Each row is one of 8 crystals of two elements. The columns hold elastic constant C12 and formation energy. The values come from BLYP calculations run in VASP.

| crystal | structure | C12 (GPa) | formation energy (eV/atom) |
|---|---|---|---|
| WB2 | P6/mmm | 149.42 | 0.055 |
| MoB2 | P6/mmm | 118.88 | −0.159 |
| TiAl | P4/mmm | 62.24 | −0.411 |
| NbAl | P4/mmm | 42.50 | −0.287 |
| LuB6 | Pm-3m | 38.38 | −0.311 |
| YB6 | Pm-3m | 29.89 | −0.429 |
| LaB6 | Pm-3m | 24.84 | −0.563 |
| YSe | rock salt | 23.58 | −1.762 |

A higher elastic constant C12 tends to go with a higher formation energy. TiAl and NbAl run against this tendency. The elastic constant C12 of TiAl is higher, at 62.24 GPa against 42.50 GPa. Yet its formation energy is lower, at −0.411 eV/atom against −0.287 eV/atom. The elastic constant C12 ranges from 23.58 GPa for YSe to 149.42 GPa for WB2.